**Table of shear modulus and formation energy for crystals that contain oxygen**

Listed below are 9 crystals that contain oxygen with their shear modulus and formation energy, as obtained from rVV10 calculations in VASP.

```
crystal	structure	shear modulus (GPa)	formation energy (eV/atom)
SnO	Pmn2_1	11.51	-1.388
GePbO2	P4/nmm	14.23	-1.204
BaSnO2	P4mm	19.79	-2.074
GeSnO2	P4mm	20.24	-1.344
GeSnO2	P4/nmm	21.43	-1.336
TiSnPb2O6	P4mm	35.28	-2.039
MoO3	Pnma	43.28	-2.110
BaTiO3	cubic perovskite	107.82	-3.360
BaSiO3	cubic perovskite	116.72	-2.673
```

Crystals with a higher shear modulus tend to have a lower formation energy. The tendency does not hold in every case. Compare GeSnO2 (P4/nmm) and SnO: the former has the higher shear modulus (21.43 GPa against 11.51 GPa), but its formation energy is higher (−1.336 eV/atom against −1.388 eV/atom). Across the table, the shear modulus ranges from 11.51 GPa for SnO to 116.72 GPa for BaSiO3.